**Mean nearest-neighbour distance, formation energy and density for a set of crystals that contain rhodium**

The values below are calculated, not measured. They give the mean nearest-neighbour distance, formation energy and density of 11 crystals that contain rhodium, from PBEsol runs in the unnamed plane-wave code. The mean atomic mass needs no calculation. The formula fixes it.

| crystal | mean nearest-neighbour distance (Å) | formation energy (eV/atom) | mean atomic mass (u) | density (g/cm³) |
|---|---|---|---|---|
| Cu5RhMo2 (Amm2) | 2.54 | 0.2396 | 77 | 10.0 |
| NbRh6Ge6 (P6/mmm) | 2.52 | -0.4230 | 88 | 9.8 |
| NaLuRhSb (P4_222) | 2.88 | -0.3791 | 106 | 8.6 |
| Al4Rh3Ru (Im-3m) | 2.57 | -1.0259 | 65 | 8.2 |
| Ti2Al5Ni2Rh5 (P4mm) | 2.55 | -0.8772 | 62 | 7.8 |
| Al3NiRh2 (P4/mmm) | 2.53 | -0.9355 | 58 | 7.5 |
| Mg2CoNi4RhC2 (I4/mmm) | 2.05 | -0.1820 | 47 | 7.1 |
| Al3NiCuRh (Cmcm) | 2.46 | -0.4827 | 51 | 6.6 |
| Al3Rh2 (P-3m1) | 2.50 | -0.8149 | 57 | 6.3 |
| Al10Ni3PtRh (Pm) | 2.45 | -0.5000 | 50 | 5.2 |
| Sr3Rh2S7 (I4/mmm) | 2.52 | -1.1276 | 58 | 4.6 |

Cu5RhMo2 has the highest density in the table, 10.0 g/cm³. Sr3Rh2S7 has the lowest, 4.6 g/cm³. Crystals with a higher mean atomic mass mostly have a higher density as well. There are exceptions. Among the departures from this tendency is Sr3Rh2S7. Its mean atomic mass of 58 u exceeds the 47 u of Mg2CoNi4RhC2, whereas its density (4.6 g/cm³) is lower than the 7.1 g/cm³ found for Mg2CoNi4RhC2. Sr3Rh2S7 is less dense than Mg2CoNi4RhC2 because its atoms take up more room. The volume per atom is 20.63 Å³ for Sr3Rh2S7 and 11.04 Å³ for Mg2CoNi4RhC2. This is enough to outweigh the heavier atoms of Sr3Rh2S7, since density is mass per atom over volume per atom. A further case does not fit either. For NaLuRhSb the mean atomic mass is 106 u, and for Cu5RhMo2 it is 77 u. The mean atomic mass of NaLuRhSb is therefore higher. Its density, however, is lower: 8.6 g/cm³ for NaLuRhSb and 10.0 g/cm³ for Cu5RhMo2. Compared with Cu5RhMo2, the crystal NaLuRhSb has heavier atoms. It is still less dense. The whole reason lies in the volume per atom, which is 20.38 Å³ for NaLuRhSb and only 12.74 Å³ for Cu5RhMo2. Density is the mean atomic mass divided by that volume. Not every crystal here may be possible to make. Calculations of this kind cannot tell, and some are known only on paper.